UPET calculations with PET-OMAD-S supplied the formation energy and mean nearest-neighbour distance of the 14 crystals of space group Cmmm tabulated below. Being fixed by the formula, the mean atomic mass is listed for reference and was not calculated.

| crystal | formation energy (eV/atom) | mean atomic mass (u) | mean nearest-neighbour distance (Å) |
|---|---|---|---|
| Pb4TeSeS2 | -0.4608 | 137 | 3.0206 |
| Sn4TeSeS2 | -0.3714 | 93 | 2.9420 |
| NaBiS2 | -0.7706 | 74 | 2.8014 |
| PdPt3 | -0.0364 | 173 | 2.7538 |
| YGa2Pd | -0.7715 | 84 | 2.6331 |
| Al4RuMo | -0.3719 | 51 | 2.6233 |
| AgMo | 0.4702 | 102 | 2.6210 |
| TaW3Si8 | -0.4514 | 80 | 2.6147 |
| W2Si3Ge | -0.3238 | 87 | 2.6034 |
| TiVGe2 | -0.3431 | 61 | 2.5343 |
| HfTiS4 | -1.3530 | 59 | 2.4237 |
| ZrMoS4 | -0.9409 | 53 | 2.4047 |
| YInN2 | -0.8578 | 58 | 2.3413 |
| YSc6InN8 | -1.7481 | 37 | 2.2373 |

In most cases, a crystal whose mean nearest-neighbour distance is larger also has a higher mean atomic mass. Compared with AgMo, NaBiS2 has a larger mean nearest-neighbour distance, 2.8014 Å against 2.6210 Å. Even so, its mean atomic mass of 74 u is lower than that of AgMo, 102 u. Pb4TeSeS2 shows the largest mean nearest-neighbour distance in the table (3.0206 Å), while YSc6InN8 shows the smallest (2.2373 Å).